The following table contains calculated values of the maximum atomic spin moment and gap between filled and empty levels for 6 phosphorus-doped crystals that contain tellurium. The calculations were performed in the unnamed plane-wave code with r2SCAN.

```
crystal     crystal structure                            defect  max. spin moment of an atom (μB)  gap between filled and empty levels (eV)
CuPb2TeO6                I4/m         P-doped, cell of 50 atoms                             0.635                                      0.04
Ga2Te3                 I4_1md         P-doped, cell of 30 atoms                             0.460                                      0.22
ZnTe              zinc blende         P-doped, cell of 32 atoms                             0.435                                      0.00
Ga2Ag2Te3S                 C2         P-doped, cell of 32 atoms                             0.275                                      0.08
Bi4Te3S3                    –  P-doped, sheet, cell of 20 atoms                             0.262                                      0.00
WTeSe                       –  P-doped, sheet, cell of 36 atoms                             0.201                                      0.39
```

The maximum atomic spin moment ranges from 0.201 μB for P-doped WTeSe to 0.635 μB for P-doped CuPb2TeO6. From these data, no systematic connection between maximum atomic spin moment and gap between filled and empty levels can be identified.